We report the volume per atom and net spin moment per atom of 12 crystals that contain nickel, calculated at the PBE+U level with VASP.

```
crystal       structure  volume per atom (Å³)  net moment per atom (μB)
Eu2NiSi12        P4/nbm                 17.50                       0.9
Cs4CdNi3F12        R-3m                 17.44                       0.3
Cs3Co2NiF9           Cm                 17.26                       0.1
Cd7NiO8              Cm                 16.35                       0.1
BaNi2AgF7          Imma                 14.67                       0.0
GaNiAg2F7          Imma                 13.68                       0.0
Na11Li3Ni2O9         P1                 13.33                       0.2
BaMn2Ni2O8          R-3                 12.75                       0.0
Ca2VNi3O8          P2/c                 11.84                       0.4
LuNi2F8           I-42m                 11.71                       0.5
FeNi4Ag3O8         C2/m                 10.90                       0.1
NaTi2Ni6O13         R-3                 10.81                       0.3
```

The volume per atom ranges from 10.81 Å³ for NaTi2Ni6O13 to 17.50 Å³ for Eu2NiSi12. No clear trend links the net spin moment per atom to the volume per atom within this table. The mean volume per atom comes to 12.66 Å³ across the 6 crystals that contain oxygen, and to 15.38 Å³ across the others.